Minimum optical phonon frequency, band gap, maximum zone-centre phonon frequency without LO shift and mean nearest-neighbour distance across crystals that contain fluorine

Below are the minimum optical phonon frequency, band gap, maximum zone-centre phonon frequency without LO shift and mean nearest-neighbour distance of 10 crystals that contain fluorine. None of these numbers are measured. They come from PBE+D3(BJ) calculations done in VASP.

| crystal | structure | min. optical phonon at Γ (cm⁻¹) | band gap (eV) | max. phonon at Γ, no LO shift (cm⁻¹) | mean nearest-neighbour distance (Å) |
|---|---|---|---|---|---|
| ReAsF | P-6m2 | -273 | 0.0 | 349.35 | 2.49 |
| LuAgPF | R3m | 84 | 0.4 | 301.28 | 2.43 |
| LuAgNF | R3m | 71 | 0.6 | 486.48 | 2.29 |
| RbZnF3 | cubic perovskite | 117 | 3.7 | 363.63 | 2.25 |
| ZrHfCl4F4 | P2 | 30 | 4.0 | 662.15 | 2.14 |
| NaAsNF | R3m | 104 | 1.5 | 559.59 | 2.11 |
| SbOF | Pnma | 39 | 3.2 | 592.63 | 2.02 |
| LiSbNF | R3m | 45 | 1.4 | 544.43 | 2.01 |
| AlCuF4 | Cmmm | -28 | 0.6 | 634.10 | 1.88 |
| TaPF8 | Cmmm | -241 | 2.5 | 666.79 | 1.85 |

The mean nearest-neighbour distance is largest for ReAsF, with 2.49 Å, and smallest for TaPF8, with 1.85 Å. The maximum zone-centre phonon frequency without LO shift and the mean nearest-neighbour distance broadly run in opposite directions here. A higher maximum zone-centre phonon frequency without LO shift usually means a smaller mean nearest-neighbour distance, though not in every case. ZrHfCl4F4 goes against this. Its maximum zone-centre phonon frequency without LO shift is higher than that of LiSbNF (662.15 cm⁻¹ against 544.43 cm⁻¹), yet its mean nearest-neighbour distance is larger (2.14 Å against 2.01 Å). In the table of phonon frequencies, a negative value stands for an imaginary frequency. When one appears, the structure is not stable in this form. Calculations of this kind do not tell us whether all of these crystals can actually be made, and some of them exist only on paper.